# Band gap, lattice parameter c and lattice parameter b of crystals of space group Pm that contain fluorine

For 7 crystals of space group Pm that contain fluorine, band gap, lattice parameter c and lattice parameter b were calculated with PBE, using Quantum ESPRESSO 7.5. The results are tabulated below. Unlike the other columns, mean atomic mass is fixed by the formula.

```
crystal      band gap (eV)  c (Å)  mean atomic mass (u)  b (Å)
SrCaHf2O4F4          4.613  6.788                    52  3.754
LaLuY2N3F3           1.630  7.060                    59  3.640
La2Y2N3F3            1.966  7.140                    55  3.734
MgPd2PtN3F3          0.000  7.627                    53  3.082
MgPdPt2N3F3          0.000  7.628                    62  3.070
MgPd3N3F3            0.000  7.655                    44  3.078
MgPt3N3F3            0.000  7.676                    71  3.022
```

Of all entries, MgPt3N3F3 shows the largest lattice parameter c (7.676 Å) and SrCaHf2O4F4 the smallest (6.788 Å). The table shows lattice parameter b falling as lattice parameter c rises. Crystals with a larger lattice parameter c mostly have a smaller lattice parameter b. La2Y2N3F3 and LaLuY2N3F3 break the pattern. Lattice parameter c: 7.140 Å for La2Y2N3F3, 7.060 Å for LaLuY2N3F3. Lattice parameter b: 3.734 Å for La2Y2N3F3, 3.640 Å for LaLuY2N3F3, so the lattice parameter b of La2Y2N3F3 is larger.

Calculated with PBE, band gaps usually come out smaller than in experiment.